## Table of substitution energy and distance to the site's neighbours for point defects in crystals that contain lithium

The substitution energy and distance to the site's neighbours shown here for 10 point defects in crystals that contain lithium are calculated values. SIESTA 5.4.2 was used, with PBEsol as the method.

```
crystal     crystal structure                                                               defect  substitution energy (eV)  mean distance to neighbours (Å)
SrLi2             cubic Laves                                           Na-doped, cell of 48 atoms                     0.140                             3.77
CaLi2             cubic Laves                                           Na-doped, cell of 24 atoms                     0.200                             3.61
KLiTe                  P4/nmm     I-doped, −1% biaxial strain in the (001) plane, cell of 24 atoms                     1.078                             3.01
Li4La2InTl               R-3m                                           Si-doped, cell of 32 atoms                    -0.060                             2.99
Li3SbTe4                P-43m                                           As-doped, cell of 32 atoms                     1.542                             2.69
Li2S                     Immm   P-doped, +3.6% biaxial strain in the (110) plane, cell of 24 atoms                     3.694                             2.56
LiHS                     Ama2                                           Zn-doped, cell of 48 atoms                     3.028                             2.35
LiInO                    Cmmm  Pb-doped, −0.8% biaxial strain in the (110) plane, cell of 24 atoms                     0.461                             2.29
Li5NCl2                  R-3m                                            C-doped, cell of 32 atoms                     4.564                             2.15
Li4NF                  I4_1/a                                            O-doped, cell of 48 atoms                    -2.065                             2.10
```

Between substitution energy and distance to the site's neighbours, no clear connection can be made out for these crystals. Of all crystals in the table, O-doped Li4NF has the smallest distance to the site's neighbours (2.10 Å) and Na-doped SrLi2 the largest (3.77 Å).

All defects are taken as neutral. Their energies are given for atoms exchanged with the pure elements.